Calculations with RPBE in VASP 6.6.1 give the degree of spin polarisation near the Fermi level and density of states near the Fermi level for the 8 crystals that contain copper in the table below. Before these calculations, the structures were relaxed with a different method, PBEsol. The mean atomic mass is fixed by the composition, so it is given here without any calculation.

```
crystal     structure  degree of spin polarisation (%)  mean atomic mass (u)  DOS within 0.2 eV of the Fermi level (states/eV per atom)
Co2Cu2Ag         C2/m                            67.51                  70.6                                                       0.94
CoCu          WC type                            65.70                  61.2                                                       0.95
Co3NiCu           R3m                            65.68                  59.8                                                       0.91
CoCu2          I4/mmm                            60.95                  62.0                                                       0.78
CoCu3          P4/mmm                            56.94                  62.4                                                       0.71
ZnCo3NiCu3      P-6m2                            54.26                  61.4                                                       0.80
MnCu3            Pmmm                            48.09                  61.4                                                       0.54
Mn2NiCuSb2        R3m                             0.25                  79.3                                                       0.37
```

The density of states near the Fermi level is highest for CoCu, at 0.95 states/eV per atom, and lowest for Mn2NiCuSb2, at 0.37 states/eV per atom. As a rule of thumb, a higher degree of spin polarisation near the Fermi level goes with a higher density of states near the Fermi level in this table, with some exceptions. Co2Cu2Ag and CoCu go against the tendency. Although the degree of spin polarisation near the Fermi level of Co2Cu2Ag is higher (67.51 % versus 65.70 %), its density of states near the Fermi level is lower than that of CoCu (0.94 states/eV per atom versus 0.95 states/eV per atom).